**Table: mean nearest-neighbour distance, bulk modulus, shear modulus and maximum zone-centre phonon frequency without LO shift of crystals that contain cobalt**

This table collects calculated mean nearest-neighbour distance, bulk modulus, shear modulus and maximum zone-centre phonon frequency without LO shift for 15 crystals that contain cobalt. The calculations used MACE-MPA-0 and were carried out in MACE 0.3.16.

| crystal | structure | mean nearest-neighbour distance (Å) | bulk modulus (GPa) | shear modulus (GPa) | max. phonon at Γ, no LO shift (cm⁻¹) |
|---|---|---|---|---|---|
| Fe2CoNi2Pt3 | Pmmm | 2.61 | 220.4 | 100 | 240.34 |
| CoPdSn2 | Pnnm | 2.64 | 102.0 | 32 | 201.52 |
| CoNi2Pd3 | Amm2 | 2.58 | 171.2 | 58 | 233.06 |
| Nb2CoSi2 | Immm | 2.42 | 209.3 | 130 | 403.60 |
| Co2Ni3Pt3 | Pmmm | 2.59 | 221.7 | 97 | 225.84 |
| Mn2GaCo4Sn | R-3m | 2.47 | 164.7 | 80 | 237.59 |
| Fe2CoNi | Cmmm | 2.52 | 152.3 | 56 | 248.97 |
| NbCoPb | half-Heusler | 2.64 | 171.7 | 69 | 230.07 |
| AlCo4Ge3 | R3 | 2.37 | 171.7 | 91 | 356.71 |
| Al3Co | R-3m | 2.53 | 97.0 | 42 | 274.20 |
| Co3NiCu4 | C2 | 2.51 | 161.9 | 73 | 248.09 |
| YHfFe2Co2 | Imm2 | 2.60 | 125.1 | 43 | 261.76 |
| Fe2CoRh | Cmcm | 2.51 | 207.3 | 83 | 274.54 |
| Zn2Co6BN | P4/mmm | 2.02 | 201.7 | 85 | 658.22 |
| GdCo2SiGe | I4mm | 2.45 | 129.0 | 75 | 354.88 |

Crystals with a higher bulk modulus tend to have a higher shear modulus as well, though not without exception. CoNi2Pd3 is an exception to this: its bulk modulus is higher than that of GdCo2SiGe (171.2 GPa against 129.0 GPa), yet its shear modulus is lower (58 GPa against 75 GPa). Of the crystals in the table, Co2Ni3Pt3 has the highest bulk modulus, at 221.7 GPa, and Al3Co has the lowest bulk modulus, at 97.0 GPa. The bulk modulus is almost equal for Nb2CoSi2 and Fe2CoRh, at 209.3 GPa and 207.3 GPa. Their shear modulus differs clearly, with 130 GPa against 83 GPa.